# The Debye temperature and elastic constant C33 of crystals that contain selenium from calculation

For 8 crystals that contain selenium I computed the Debye temperature and elastic constant C33 with LDA. The calculations were carried out in VASP 6.6.1, and the table summarizes the results.

```
crystal      structure  elastic Debye temperature (K)  C33 (GPa)
Zn3Cd2Se2S3        R3m                          263.9     128.66
AlTlSe2         I4/mcm                          194.2     105.12
Mg3ZnSe4        P4/mmm                          382.5     138.32
BeCdSeS           P3m1                          299.8     165.69
GeSe               R3m                          300.8      66.33
Zn5TeSe4           R3m                          268.6     122.00
LiAlSe2           R-3m                          385.5      87.65
Cd3Te2Se         I-4m2                          171.3      60.45
```

Of the crystals in the table, BeCdSeS has the highest elastic constant C33, 165.69 GPa, and Cd3Te2Se has the lowest, 60.45 GPa. In this table I find no clear relation between the elastic constant C33 and the Debye temperature. Splitting the table, the 3 crystals that contain zinc average 129.66 GPa in elastic constant C33, while the others average 97.05 GPa.